Calculations with PET-OMat-S in UPET supplied the volume per atom, Debye temperature and longitudinal speed of sound for the 16 elemental crystals listed here.

| crystal | volume per atom (Å³) | elastic Debye temperature (K) | longitudinal speed of sound (km/s) |
|---|---|---|---|
| C (Ia-3) | 5.63 | 2223.15 | 17.6 |
| Fe (fcc) | 10.33 | 498.80 | 5.1 |
| Mn (fcc) | 11.18 | 399.13 | 4.4 |
| Fe (bcc) | 11.39 | 463.32 | 5.3 |
| V (bcc) | 13.43 | 195.97 | 5.4 |
| Ir (fcc) | 14.52 | 422.32 | 5.3 |
| W (bcc) | 16.17 | 360.32 | 5.1 |
| Al (fcc) | 16.43 | 413.05 | 6.4 |
| Si (Cmcm) | 22.01 | 544.96 | 8.0 |
| Hf (P6/mmm) | 22.26 | 232.65 | 3.5 |
| Hf (fcc) | 22.40 | 203.42 | 3.3 |
| Mg (P6_3/mmc) | 22.76 | 357.74 | 5.4 |
| Mg (fcc) | 22.85 | 307.00 | 5.0 |
| Sn (I4/mmm) | 27.77 | 113.73 | 2.9 |
| Sn (diamond) | 36.83 | 180.60 | 3.3 |
| Ac (fcc) | 45.45 | 80.49 | 1.9 |

Where the Debye temperature is higher, the volume per atom is generally smaller. One departure from the rule concerns Si and Mn. Although Si has the higher Debye temperature (544.96 K, compared with 399.13 K), its volume per atom of 22.01 Å³ is larger than the 11.18 Å³ of Mn. The largest volume per atom in the table belongs to Ac (45.45 Å³), the smallest to C (5.63 Å³).